Worked example: band gaps of crystals that contain sulfur

The table below lists the calculated band gaps of 10 crystals that contain sulfur, obtained with LDA in ABINIT. Structural relaxation was not part of these runs: it had been done before with PBEsol. Only the mean atomic mass was obtained without calculation, simply from the formula.

```
crystal	mean atomic mass (u)	band gap (eV)
Li6HS2Br (C2)	18.67	3.0
BaS (rock salt)	84.70	1.9
Na3Sc2InS6 (C2/m)	38.84	1.5
Ba2SO (P4/mmm)	80.68	1.5
WSO6 (P4mm)	38.99	1.3
Zn4Se3S (P-4m2)	66.31	1.2
NaBiS2 (I4_1/amd)	74.02	0.7
Cd4Se3S (P-4m2)	89.83	0.4
Sn2SeS (P4/mmm)	87.11	0.0
Hg4Se3S (P-4m2)	133.92	0.0
```

If the rows are compared pairwise, the one with the larger band gap usually has the lower mean atomic mass. BaS runs against this trend. Its band gap is larger than that of WSO6 (1.9 eV against 1.3 eV), yet its mean atomic mass is higher (84.70 u against 38.99 u). Another exception appears with Ba2SO and Zn4Se3S: Ba2SO has the larger band gap (1.5 eV against 1.2 eV), yet its mean atomic mass is higher than that of Zn4Se3S (80.68 u against 66.31 u). Going down a group for a single element gives the series Zn4Se3S 1.2 eV, Cd4Se3S 0.4 eV, Hg4Se3S 0.0 eV, along which the band gap decreases at every step.